**Mean nearest-neighbour distance and minimum direct gap of crystals of space group Fm-3m**

I ran optB88-vdW calculations in CP2K for 12 crystals of space group Fm-3m and collected their mean nearest-neighbour distance and minimum direct gap in the table below. The column with the mean atomic mass comes from the formula alone.

```
crystal     mean nearest-neighbour distance (Å)  mean atomic mass (u)  minimum direct gap (eV)
Cs2PtBr6                                 2.8131                 104.5                    1.032
Cs2AuSbCl6                               2.9055                  79.7                    1.443
Cs2InAgCl6                               2.8108                  70.1                    0.931
Cs2NaLaCl6                               2.9482                  64.0                    5.117
Ba2TiPbO6                                2.2041                  62.6                    1.267
Cs2NaScCl6                               2.7554                  54.6                    3.905
Cs2NaAlCl6                               2.6530                  52.8                    3.953
BaSrZr2O6                                2.2779                  50.3                    3.192
K2NaRhF6                                 2.2096                  31.8                    2.006
K2NaScF6                                 2.2283                  26.0                    7.106
K2NaAlF6                                 2.0783                  24.2                    7.306
Li2PtH6                                  1.8088                  23.9                    4.487
```

I see a tendency for the minimum direct gap to run against the mean atomic mass: where the mean atomic mass is higher, the minimum direct gap is mostly smaller. Not every crystal fits. Compared with K2NaRhF6, Cs2NaLaCl6 has a higher mean atomic mass (64.0 u versus 31.8 u) but a larger minimum direct gap (5.117 eV versus 2.006 eV). The mean atomic mass of K2NaAlF6, 24.2 u, is close to that of Li2PtH6, 23.9 u. Their minimum direct gaps are not close: 7.306 eV for K2NaAlF6 and 4.487 eV for Li2PtH6. The 6 crystals that contain sodium have a mean minimum direct gap of 4.899 eV. For the others the mean is 2.059 eV. I find the largest minimum direct gap for K2NaAlF6, 7.306 eV, and the smallest minimum direct gap for Cs2InAgCl6, 0.931 eV.